The following table gives calculated density and formation energy for 15 crystals that contain platinum. The calculations used PBE and were carried out with VASP. The column of mean atomic mass is computed from composition, not from the calculations.

<table>
<tr><th>crystal</th><th>structure</th><th>density (g/cm³)</th><th>mean atomic mass (u)</th><th>formation energy (eV/atom)</th></tr>
<tr><td>CoPtRuSi6</td><td>Cmmm</td><td>6.6</td><td>58.18</td><td>−0.40</td></tr>
<tr><td>PtRhO4</td><td>Pmmm</td><td>9.1</td><td>60.33</td><td>−0.65</td></tr>
<tr><td>Sr3CdPtO6</td><td>R-3c</td><td>6.8</td><td>60.58</td><td>−1.98</td></tr>
<tr><td>Hf2Pt2SeS7</td><td>Cm</td><td>6.7</td><td>87.54</td><td>−0.88</td></tr>
<tr><td>GaNiCuPt</td><td>F-43m</td><td>12.1</td><td>96.76</td><td>−0.34</td></tr>
<tr><td>Ta2PtWSi4</td><td>Pm</td><td>11.7</td><td>106.64</td><td>−0.21</td></tr>
<tr><td>PtIrMo6</td><td>Pm-3</td><td>12.8</td><td>120.38</td><td>−0.10</td></tr>
<tr><td>ZnIn3Pt2</td><td>R3m</td><td>10.3</td><td>133.33</td><td>−0.42</td></tr>
<tr><td>La2ZnPt</td><td>P4/mmm</td><td>8.7</td><td>134.57</td><td>−0.69</td></tr>
<tr><td>Pd3Pt2</td><td>C2/m</td><td>15.3</td><td>141.88</td><td>−0.02</td></tr>
<tr><td>Pt4Bi5P3</td><td>R3</td><td>11.9</td><td>159.85</td><td>−0.27</td></tr>
<tr><td>Pt2Rh</td><td>Immm</td><td>18.1</td><td>164.36</td><td>−0.01</td></tr>
<tr><td>AlAgPt2W12</td><td>P2/m</td><td>17.7</td><td>170.69</td><td>0.13</td></tr>
<tr><td>Pt6SbAs</td><td>I4mm</td><td>16.9</td><td>170.90</td><td>−0.12</td></tr>
<tr><td>PdPt5</td><td>P-6m2</td><td>19.1</td><td>180.30</td><td>0.04</td></tr>
</table>

Across the table, the formation energy mostly rises with the density, though not in every case. The tendency does not hold for La2ZnPt and CoPtRuSi6. Although the density of La2ZnPt is higher (8.7 g/cm³ compared with 6.6 g/cm³), its formation energy, −0.69 eV/atom, is lower than that of CoPtRuSi6, −0.40 eV/atom. Users should be aware that some crystals in this set exist only on paper, and that calculations of this kind do not show whether every crystal can be made.